Results for crystals of space group Immm that contain lead: net spin moment per atom outside the frozen 4f shells and formation energy

In the table that follows, 6 crystals of space group Immm that contain lead are listed together with their net spin moment per atom outside the frozen 4f shells and formation energy. These values were not measured but calculated, with PBE in VASP.

```
crystal,"net moment per atom, without frozen 4f (μB)",formation energy (eV/atom)
Pr3Ni4Pb4,0.0,-0.26
Tb3Fe2Pd2Pb4,0.4,-0.16
Dy12Mn2Co3Pb,0.1,-0.15
Er12Mn5Pb,0.4,-0.03
Tb3Fe4Pb4,0.9,-0.01
NdMn6Pb6,0.0,0.23
```

No clear relation between the formation energy and the net spin moment per atom outside the frozen 4f shells appeared in this table.